Calculations with rev-vdW-DF2, run in VASP, provide the lattice parameter a, density and formation energy of the 7 crystals of space group P-43m listed below.

| crystal | a (Å) | density (g/cm³) | formation energy (eV/atom) |
|---|---|---|---|
| Ga4C | 4.34 | 5.904 | 0.4871 |
| Ga4N | 4.38 | 5.786 | 0.1798 |
| Ga4O | 4.47 | 5.496 | -0.3442 |
| Ga4As | 4.80 | 5.318 | 0.1526 |
| Ga4Sb3P | 6.00 | 5.193 | -0.1500 |
| Ga4P | 4.69 | 4.979 | 0.1420 |
| Al4Sb3P | 6.02 | 3.836 | -0.2438 |

As a rule, those crystals whose density is higher have a lattice parameter a that is smaller. Not every crystal fits. Ga4As has a higher density than Ga4P (5.318 g/cm³ against 4.979 g/cm³), but a larger lattice parameter a (4.80 Å against 4.69 Å).